## Comparing density of states near the Fermi level and volume per atom across crystals of two elements

For 13 crystals of two elements, we worked out the density of states near the Fermi level and volume per atom. The method was PBE, and the program was VASP 6.6.1. The table shows the values. Unlike the other columns, the mean atomic mass is not calculated. It is taken from the formula.

```
crystal,mean atomic mass (u),DOS within 0.2 eV of the Fermi level (states/eV per atom),volume per atom (Å³)
Si9C (Cm),26.5,0.038,18.046
Ge9Pb (Imm2),86.1,0.078,25.582
InAg2 (P6_3/mmc),110.2,0.260,19.763
CdAg (WC type),110.1,0.318,19.596
MoN (P6_3/mmc),55.0,0.392,10.106
NiB (Pnma),34.8,0.413,8.120
Ti3Al5 (Pmmm),34.8,0.597,16.044
CoCu3 (R-3m),62.4,0.645,11.705
Al2Mo (Cmmm),50.0,0.726,15.286
FeCo (Cmme),57.4,1.048,11.383
TiMo (Pmm2),71.9,1.135,16.096
Ti3Ag (Cu3Au type),62.9,1.800,17.136
TmSb (rock salt),145.3,3.700,30.380
```

In most cases, a larger volume per atom goes with a higher mean atomic mass. There may be exceptions. Compare Si9C with CoCu3. The volume per atom is larger for Si9C (18.046 Å³) than for CoCu3 (11.705 Å³). But the mean atomic mass of Si9C (26.5 u) is lower than that of CoCu3 (62.4 u). The largest volume per atom belongs to TmSb, with 30.380 Å³. The smallest volume per atom belongs to NiB, with 8.120 Å³.